Calculated with vdW-DF-C09 in SIESTA, the elastic constant C11, formation energy, elastic constant C13 and elastic constant C44 of 6 crystals that contain tin are collected in the table below.

| crystal | structure | C11 (GPa) | formation energy (eV/atom) | C13 (GPa) | C44 (GPa) |
|---|---|---|---|---|---|
| MgSnN2 | P3m1 | 196.2 | -0.52 | 63.9 | 42 |
| SrInSn | P6_3/mmc | 72.6 | -0.62 | 23.5 | 31 |
| Li2ZnSnS4 | I-42m | 65.9 | -1.02 | 35.2 | 22 |
| SnPbO2 | P4/nmm | 79.5 | -1.29 | 17.6 | 20 |
| NbSn3S8 | P-3m1 | 120.7 | -0.74 | 22.1 | 15 |
| MoSnS4 | P-6m2 | 188.2 | -0.64 | 15.5 | 9 |

Where the elastic constant C44 is higher, the elastic constant C13 is usually higher too. The tendency does not hold for SrInSn and Li2ZnSnS4. Of the two, SrInSn has the higher elastic constant C44 (31 GPa against 22 GPa), while its elastic constant C13 is lower: 23.5 GPa against 35.2 GPa.